# Calculated values of shear modulus, elastic constant C12 and formation energy for crystals of space group P4/mmm

The table lists 16 crystals of space group P4/mmm together with their shear modulus, elastic constant C12 and formation energy, calculated with PBEsol in VASP.

```
crystal     shear modulus (GPa)  C12 (GPa)  formation energy (eV/atom)
CuAgCl2                     8.1         62                       −0.28
Cs2YAgCl6                  10.5         16                       −1.86
SiGePb6O2                  22.2         39                       −0.14
ScH2F                      26.6          4                       −1.42
Hg2Pd                      27.2         29                       −0.18
Al3Ag                      41.2         67                       −0.03
Cu2AgRh                    43.2         60                        0.11
Y2Sc2O                     46.6         40                       −1.21
TiIn                       62.1         60                       −0.22
HfCo2Si                    80.0        154                       −0.53
Ta2NbRu3                   80.8        154                       −0.27
Co2NiSn                    83.2        163                       −0.01
BaSr2Hf3O9                105.9         80                       −3.48
Sr2TaAlO6                 118.5         95                       −3.15
TiIr2W                    125.7        146                       −0.54
TaCo2Ru                   140.4        257                       −0.23
```

Crystals with a higher elastic constant C12 tend to have a higher shear modulus as well. A counterexample is provided by CuAgCl2 and Hg2Pd. The elastic constant C12 is 62 GPa for CuAgCl2 and 29 GPa for Hg2Pd, so that of CuAgCl2 is higher. The shear modulus is 8.1 GPa for CuAgCl2 and 27.2 GPa for Hg2Pd, so that of CuAgCl2 is lower. Of all crystals listed, TaCo2Ru has the highest elastic constant C12 (257 GPa) and ScH2F the lowest (4 GPa). Averaged over the 3 crystals that contain cobalt, the elastic constant C12 is 191 GPa, compared with 66 GPa for the others.